### The density of states near the Fermi level and Fermi velocity of crystals that contain niobium from calculations

For 7 crystals that contain niobium, we compute the density of states near the Fermi level and Fermi velocity with MS2, using GPAW, and collect the results in the table below. Before these calculations, we relax the crystal structures with PBEsol. Unlike the other columns, the mean atomic mass is not a calculated result but follows from the formula.

| crystal | structure | mean atomic mass (u) | DOS within 0.2 eV of the Fermi level (states/eV per atom) | mean Fermi velocity (×10⁵ m/s) |
|---|---|---|---|---|
| NbMo2 | CdI2 type | 94.9 | 0.84 | 5.896 |
| NbNiSi | half-Heusler | 59.9 | 0.83 | 3.370 |
| NbC | WC type | 52.5 | 0.81 | 3.669 |
| TiNbN2 | P-6m2 | 42.2 | 0.61 | 2.453 |
| NbSiC2 | R3m | 36.3 | 0.44 | 3.389 |
| TaNbGe2 | Pmm2 | 104.8 | 0.37 | 6.473 |
| NbAs | WC type | 83.9 | 0.19 | 3.416 |

Sorting the crystals by density of states near the Fermi level does not bring the Fermi velocity into any clear order. At 0.84 states/eV per atom, the density of states near the Fermi level of NbMo2 is the highest density of states near the Fermi level in the table. The lowest density of states near the Fermi level belongs to NbAs, with 0.19 states/eV per atom. NbMo2 and NbNiSi have nearly the same density of states near the Fermi level (0.84 states/eV per atom and 0.83 states/eV per atom), but their Fermi velocities differ clearly (5.896 ×10⁵ m/s and 3.370 ×10⁵ m/s).